### Point defects in crystals that contain vanadium: calculated maximum shift of a host atom and defect formation energy

Calculated values of the maximum shift of a host atom and defect formation energy are presented for 12 point defects in crystals that contain vanadium. The calculations were carried out with MACE 0.3.16 at the MACE-MPA-0 level.

| crystal | crystal structure | defect | max. shift of a host atom (Å) | defect formation energy (eV) |
|---|---|---|---|---|
| V6GaGe | Pm-3 | Ga-on-Ge antisite, cell of 32 atoms | 0.01 | 0.5 |
| V3Si | Pm-3n | Si vacancy, cell of 31 atoms | 0.03 | 4.4 |
| V5Ga2C3 | R-3m | V-on-Ga antisite, cell of 40 atoms | 0.03 | 1.2 |
| V6SiGe | Pm-3 | Si-on-Ge antisite, cell of 32 atoms | 0.03 | -0.5 |
| V3Al2WC2 | P3m1 | W-on-Al antisite (next to 6 Al and 6 V), cell of 32 atoms | 0.04 | 0.9 |
| V2N | P-31m | N vacancy (site 2 of 2), cell of 26 atoms | 0.04 | 3.1 |
| Nb4VSe8 | P6_3/mmc | V-on-Nb antisite (site 2 of 2), cell of 26 atoms | 0.07 | 0.8 |
| HfVH4 | R-3m | V vacancy, cell of 23 atoms | 0.10 | 0.9 |
| ScVSi2 | Pmn2_1 | V-on-Si antisite (next to 4 Sc, 2 Si and 3 V), cell of 32 atoms | 0.16 | 1.6 |
| NbVC2 | P-6m2 | V vacancy, cell of 35 atoms | 0.21 | 4.7 |
| TiVIn3Cu3 | P4mm | V vacancy, cell of 31 atoms | 0.41 | -1.0 |
| NbV2N3 | P-6m2 | N interstitial, cell of 25 atoms | 0.64 | 2.4 |

The data provide no clear evidence of a correlation between the defect formation energy and the maximum shift of a host atom. Of the crystals considered, the N interstitial in NbV2N3 has the largest maximum shift of a host atom, at 0.64 Å, whereas the Ga-on-Ge antisite in V6GaGe has the smallest, at 0.01 Å.

All defects are treated as neutral, and their energies refer to atoms exchanged with the pure elements.